# A computational survey of density of states near the Fermi level and work function in films with (110) faces

Using CP2K at the PBE level, we have calculated the density of states near the Fermi level and work function of 8 films with (110) faces. The results are collected in the table below. The geometries used here were obtained from earlier relaxations with PBEsol.

| crystal | crystal structure | film | DOS within 0.2 eV of the Fermi level (states/eV per atom) | work function (eV) |
|---|---|---|---|---|
| ZrHf4C5(110) | C2/m | 12.3 Å | 0.188 | 3.69 |
| MnPtSb(110) | half-Heusler | 8.7 Å | 0.363 | 4.42 |
| Ti3Co2NiSi3(110) | Amm2 | 3.5 Å | 0.735 | 3.85 |
| Nb3Mo4(110) | C2/m | 8.7 Å | 0.774 | 4.06 |
| TaMo(110) | CsCl type | 13.6 Å | 0.775 | 4.67 |
| AlNi2Pt(110) | – | 8 Å, Pt at the surface | 0.786 | 5.14 |
| AuPt(110) | P4/mmm | 9.9 Å | 0.907 | 5.63 |
| Rh(110) | – | 8 Å, Rh at the surface | 1.612 | 4.53 |

A larger work function is, for the most part, accompanied by a higher density of states near the Fermi level. AlNi2Pt(110) and Rh(110) run counter to this tendency. The work function of AlNi2Pt(110) (5.14 eV) exceeds that of Rh(110) (4.53 eV), whereas the density of states near the Fermi level of AlNi2Pt(110) (0.786 states/eV per atom) is lower than that of Rh(110) (1.612 states/eV per atom). The mean work function is 5.06 eV for the 3 crystals that contain platinum and 4.16 eV for all others. AuPt(110) shows the largest work function of the set (5.63 eV). At the other end lies ZrHf4C5(110), with 3.69 eV.